Calculation results for films that contain silicon, electron affinity, band gap and ionisation energy

Below are 9 films that contain silicon. For each, the electron affinity, band gap and ionisation energy were calculated. The calculations used PBEsol in GPAW. Relaxation of the structures was done first, with PBE.

| crystal | crystal structure | film | electron affinity (eV) | band gap (eV) | ionisation energy (eV) |
|---|---|---|---|---|---|
| SiGe(10-10) | wurtzite | 6.8 Å, H-capped | 3.358 | 1.096 | 4.5 |
| Al8SiGeC4(11-20) | – | 7 Å, Ge at the surface | 3.933 | 0.249 | 4.2 |
| Si5Sn(11-20) | P3m1 | 8.0 Å, H-capped | 3.571 | 1.109 | 4.7 |
| SiC(110) | zinc blende | 9.2 Å, H-capped | 3.161 | 1.911 | 5.1 |
| Si2GeC(100) | Pmn2_1 | 8.6 Å | 4.378 | 0.359 | 4.7 |
| Si5Ge(100) | Imm2 | 7.8 Å, H-capped | 3.410 | 1.185 | 4.6 |
| SiGeSn2(11-20) | R3m | 4.3 Å, H-capped | 3.354 | 1.647 | 5.0 |
| SiO2(001) | P4_12_12 | 12.4 Å | 4.407 | 3.725 | 8.1 |
| SiGe2Pb(11-20) | R3m | 4.2 Å | 4.279 | 0.453 | 4.7 |

Where the band gap is larger, the ionisation energy is mostly higher too. SiGe(10-10) is an exception. Its band gap is larger than that of Si2GeC(100), 1.096 eV against 0.359 eV. Yet its ionisation energy is lower, 4.5 eV against 4.7 eV. Averaged over the 6 crystals that contain germanium, the band gap is 0.832 eV. Averaged over the others, it is 2.248 eV.